The table lists the shear modulus, mean nearest-neighbour distance, bulk modulus and elastic constant C33 of 8 crystals that contain oxygen, calculated with optB88-vdW in SIESTA.

```json
[
  {"crystal": "TiO2 (P4_2/mnm)", "shear modulus (GPa)": 103.0, "mean nearest-neighbour distance (Å)": 1.96, "bulk modulus (GPa)": 219, "C33 (GPa)": 476.82},
  {"crystal": "ZrO2 (P4_2/mnm)", "shear modulus (GPa)": 90.3, "mean nearest-neighbour distance (Å)": 2.11, "bulk modulus (GPa)": 203, "C33 (GPa)": 438.14},
  {"crystal": "Mg3ZnO4 (R-3m)", "shear modulus (GPa)": 103.1, "mean nearest-neighbour distance (Å)": 2.13, "bulk modulus (GPa)": 151, "C33 (GPa)": 313.35},
  {"crystal": "HfO2 (P4_2/nmc)", "shear modulus (GPa)": 41.0, "mean nearest-neighbour distance (Å)": 2.07, "bulk modulus (GPa)": 186, "C33 (GPa)": 292.13},
  {"crystal": "NaNbO2 (P6_3/mmc)", "shear modulus (GPa)": 107.5, "mean nearest-neighbour distance (Å)": 2.21, "bulk modulus (GPa)": 154, "C33 (GPa)": 257.11},
  {"crystal": "K2SrSb2O7 (I4/mmm)", "shear modulus (GPa)": 51.5, "mean nearest-neighbour distance (Å)": 2.17, "bulk modulus (GPa)": 88, "C33 (GPa)": 142.29},
  {"crystal": "Rb2Sn2O5 (P4/mmm)", "shear modulus (GPa)": 31.1, "mean nearest-neighbour distance (Å)": 2.26, "bulk modulus (GPa)": 73, "C33 (GPa)": 88.89},
  {"crystal": "WMoO4 (P-6m2)", "shear modulus (GPa)": 64.3, "mean nearest-neighbour distance (Å)": 2.05, "bulk modulus (GPa)": 120, "C33 (GPa)": 80.71}
]
```

Crystals with a higher elastic constant C33 tend to have a higher bulk modulus as well, though not without exception. The trend does not hold for Mg3ZnO4 and HfO2. Although Mg3ZnO4 has the higher elastic constant C33, 313.35 GPa compared with 292.13 GPa, its bulk modulus of 151 GPa is lower than that of HfO2, 186 GPa. The highest elastic constant C33 belongs to TiO2, at 476.82 GPa. The lowest elastic constant C33 belongs to WMoO4, at 80.71 GPa.